Films that contain silicon: ionisation energy, electron affinity and minimum direct gap

The table below lists ionisation energy, electron affinity and minimum direct gap for 7 films that contain silicon, calculated with optB88-vdW in CP2K. Structural relaxation had been carried out earlier with PBE, not with the method of these calculations.

| crystal | crystal structure | film | ionisation energy (eV) | electron affinity (eV) | minimum direct gap (eV) |
|---|---|---|---|---|---|
| ZnAg2SiSe4(100) | I-4 | 9.0 Å | 5.679 | 4.4 | 1.50 |
| SiC(10-10) | wurtzite | 10.7 Å, H-capped | 5.057 | 2.0 | 3.22 |
| TiSiC2(11-20) | P6_3mc | 6.4 Å | 4.417 | 3.7 | 0.94 |
| SiGeO4(001) | P2_1 | 7.1 Å | 8.278 | 5.6 | 2.72 |
| Si3N4(0001) | P6_3/m | 4.4 Å | 6.042 | 4.8 | 1.31 |
| SiGe3(11-20) | P3m1 | 6.0 Å, H-capped | 5.281 | 3.3 | 2.27 |
| SiGe4(100) | C2/m | 17.4 Å, H-capped | 4.239 | 3.6 | 0.85 |

Of all entries, SiGeO4(001) has the largest electron affinity (5.6 eV) and SiC(10-10) the smallest (2.0 eV). A larger electron affinity mostly goes together with a higher ionisation energy in this table. Compared with SiGe3(11-20), TiSiC2(11-20) has a larger electron affinity, 3.7 eV against 3.3 eV. Its ionisation energy, however, is lower: 4.417 eV against 5.281 eV.